Crystals that contain oxygen: density and volume per atom

This table gives density and volume per atom for 11 crystals that contain oxygen. None of these values are measured. They come from PET-MAD-S 1.6 calculations carried out in UPET 0.3.1. No calculation was needed for the mean atomic mass, since it follows from the formula.

```
crystal	structure	density (g/cm³)	volume per atom (Å³)	mean atomic mass (u)
SnPbO3	P4mm	9.008	13.8	74.78
Ba2PdO3	Immm	6.786	17.5	71.51
Ba2SiO4	Pnma	5.430	16.0	52.39
HfMoO5	C2	6.822	12.3	50.63
LaV2BiO8	I-4m2	5.432	14.7	48.15
ZrO2	P4_2/mnm	5.303	12.9	41.07
BaCO3	R-3c	3.853	17.0	39.47
ZnMoO4	I4_1/a	5.557	11.2	37.55
ZrTiO4	I-4m2	4.374	12.9	33.85
AlGa3O6	R3	5.891	9.4	33.21
SiO2	rutile	4.267	7.8	20.03
```

The mean atomic mass and the volume per atom tend to go together in this table: a higher mean atomic mass usually comes with a larger volume per atom. SnPbO3 and BaCO3 go against this trend. SnPbO3 has the higher mean atomic mass of the two (74.78 u against 39.47 u), yet its volume per atom (13.8 Å³) is smaller than that of BaCO3 (17.0 Å³).

The volume per atom ranges from 7.8 Å³ for SiO2 to 17.5 Å³ for Ba2PdO3. If we separate out the 3 crystals that contain barium, their mean volume per atom comes to 16.8 Å³, against 11.9 Å³ for the rest.